### Calculated densities of states near the Fermi level of crystals that contain tantalum

For 18 crystals that contain tantalum, the densities of states near the Fermi level were calculated with LDA using ABINIT, and the results are collected below. Before the property calculations, each structure was relaxed with PBEsol. The listed mean atomic mass derives from composition alone, not from the calculations.

<table>
<tr><th>crystal</th><th>structure</th><th>mean atomic mass (u)</th><th>DOS within 0.2 eV of the Fermi level (states/eV per atom)</th></tr>
<tr><td>TaW2</td><td>I4/mmm</td><td>183</td><td>0.367</td></tr>
<tr><td>TaRuWMo</td><td>F-43m</td><td>140</td><td>0.777</td></tr>
<tr><td>TaNbRuW</td><td>F-43m</td><td>140</td><td>0.520</td></tr>
<tr><td>TaWMo2</td><td>Cmm2</td><td>139</td><td>0.448</td></tr>
<tr><td>TaVRuW</td><td>F-43m</td><td>129</td><td>0.619</td></tr>
<tr><td>TiTaRuW</td><td>F-43m</td><td>128</td><td>0.548</td></tr>
<tr><td>TaMo2</td><td>I4/mmm</td><td>124</td><td>0.432</td></tr>
<tr><td>TaCu2W</td><td>Heusler</td><td>123</td><td>1.130</td></tr>
<tr><td>Ta3AlC</td><td>Pm-3m</td><td>116</td><td>1.330</td></tr>
<tr><td>TaAs2</td><td>I4/mmm</td><td>110</td><td>0.441</td></tr>
<tr><td>Ta3Nb3Al2</td><td>R32</td><td>109</td><td>1.410</td></tr>
<tr><td>TaN</td><td>WC type</td><td>97</td><td>0.037</td></tr>
<tr><td>Hf4TaC2N3</td><td>R-3m</td><td>96</td><td>0.284</td></tr>
<tr><td>HfTaC2</td><td>P-3m1</td><td>96</td><td>0.293</td></tr>
<tr><td>HfTaVC2</td><td>R3m</td><td>87</td><td>0.405</td></tr>
<tr><td>TaMoC2</td><td>P-3m1</td><td>75</td><td>0.569</td></tr>
<tr><td>Zr2TaNbSi4</td><td>Pmmm</td><td>71</td><td>0.539</td></tr>
<tr><td>TaWO5</td><td>Amm2</td><td>64</td><td>0.446</td></tr>
</table>

Knowing the density of states near the Fermi level of a crystal here says little about its mean atomic mass. TaWMo2 and TaWO5 have nearly the same density of states near the Fermi level, 0.448 states/eV per atom and 0.446 states/eV per atom, but their mean atomic mass differs clearly, 139 u against 64 u.